**Table of refractive index and minimum direct gap for crystals that contain magnesium**

We look at 6 crystals that contain magnesium in this table. The refractive index and minimum direct gap were calculated with EV93, using VASP 6.6.1. Before these calculations, the structures had been relaxed with r2SCAN.

```
crystal             long-wavelength refractive index  minimum direct gap (eV)
Mg2CdSeS2 (Cmc2_1)                              2.09                      3.1
La2MgSiO6 (R-3)                                 2.15                      4.3
MgAl2Se4 (I-42m)                                2.24                      2.8
MgGa2Se4 (I-42m)                                2.42                      1.8
MgSiAs2 (I-42d)                                 2.99                      1.6
MgCdSnS3 (P3m1)                                 3.04                      1.6
```

In most cases a higher refractive index goes with a smaller minimum direct gap. Compare La2MgSiO6 with Mg2CdSeS2. The refractive index is 2.15 for La2MgSiO6 and 2.09 for Mg2CdSeS2. By the tendency, you would expect the opposite of what we find: the minimum direct gap of La2MgSiO6 is larger, 4.3 eV against 3.1 eV. The refractive index spans a range from 2.09 for Mg2CdSeS2 to 3.04 for MgCdSnS3. Among the crystals that contain selenium, 3 in all, the mean refractive index is 2.25. Among the others it is 2.73.